In this table, 7 crystals that contain arsenic appear with their density, bulk modulus and estimated Vickers hardness. None of the numbers were measured. All were calculated with SevenNet-l3i5 in SevenNet. Whether every crystal listed here can actually be made is not something these calculations show, and some are known only on paper.

```
crystal,density (g/cm³),bulk modulus (GPa),estimated Vickers hardness (GPa)
AlGa4AsP4 (R3m),3.93,71.5,5.7
AlIn3As3P (Amm2),4.77,56.3,4.1
Al3SbAs2 (C222_1),3.74,60.4,3.9
Al4In4Sb3AsP4 (Cm),4.30,53.7,3.8
In3SbAsP (Pmm2),5.16,44.8,3.2
In5Sb2As2P (Imm2),5.26,43.4,2.9
Ga2In3Sb3As2 (R3m),5.28,40.2,2.3
```

The highest density in the table belongs to Ga2In3Sb3As2, at 5.28 g/cm³, and the lowest to Al3SbAs2, at 3.74 g/cm³. A higher bulk modulus usually comes with a lower density in this table, with some exceptions. For AlGa4AsP4 and Al3SbAs2 the tendency is reversed: bulk modulus 71.5 GPa against 60.4 GPa, density 3.93 g/cm³ against 3.74 g/cm³, so AlGa4AsP4 has the higher bulk modulus but the higher density. For the crystals that contain aluminium, 4 in number, the mean density is 4.18 g/cm³. The rest come to 5.23 g/cm³.